**Results for films with (111) faces: density of states near the Fermi level, surface energy and work function**

Listed below are the density of states near the Fermi level, surface energy and work function of 14 films with (111) faces. All values were calculated at the PBE level, with VASP 6.6.1 used throughout.

| crystal | crystal structure | film | DOS within 0.2 eV of the Fermi level (states/eV per atom) | surface energy (J/m²) | work function (eV) |
|---|---|---|---|---|---|
| Fe(111) | bcc | 5.7 Å | 1.20 | 2.73 | 3.940 |
| ZrIr3(111) | Cu3Au type | 11.5 Å | 1.02 | 2.37 | 4.730 |
| Ru(111) | fcc | 13.2 Å | 1.34 | 2.35 | 4.967 |
| NbRu3(111) | Cu3Au type | 9.0 Å | 1.06 | 2.21 | 4.646 |
| Ni(111) | fcc | 8.1 Å | 1.81 | 1.91 | 5.059 |
| VPt3(111) | Cu3Au type | 6.8 Å | 1.31 | 1.74 | 5.239 |
| Co3Ag(111) | Cu3Au type | 8.5 Å | 1.01 | 1.34 | 4.843 |
| Cu(111) | fcc | 8.4 Å | 0.34 | 1.29 | 4.749 |
| LaPd3(111) | Cu3Au type | 7.3 Å | 0.46 | 1.10 | 3.611 |
| Au(111) | bcc | 16.2 Å | 0.27 | 0.86 | 5.006 |
| Sr2CoH6(111) | Fm-3m | 12.9 Å | 0.22 | 0.50 | 1.250 |
| In2Au(111) | antifluorite | 11.6 Å | 0.50 | 0.49 | 3.966 |
| LaBi3(111) | Cu3Au type | 11.6 Å | 0.65 | 0.42 | 3.844 |
| MgCd3(111) | Cu3Au type | 10.3 Å | 0.45 | 0.40 | 3.917 |

Where the density of states near the Fermi level is higher, the surface energy is mostly higher too. A departure from this tendency is seen for LaBi3(111) and Cu(111). Although the density of states near the Fermi level of LaBi3(111) (0.65 states/eV per atom) is higher than that of Cu(111) (0.34 states/eV per atom), its surface energy is lower, at 0.42 J/m² against 1.29 J/m². An exception is likewise recorded for Ni(111) relative to Fe(111). The higher density of states near the Fermi level belongs to Ni(111), at 1.81 states/eV per atom against 1.20 states/eV per atom, yet a surface energy of 1.91 J/m² is obtained for Ni(111), which is lower than the 2.73 J/m² of Fe(111). The extremes of the surface energy are given by Fe(111) with 2.73 J/m² at the upper end and by MgCd3(111) with 0.40 J/m² at the lower end.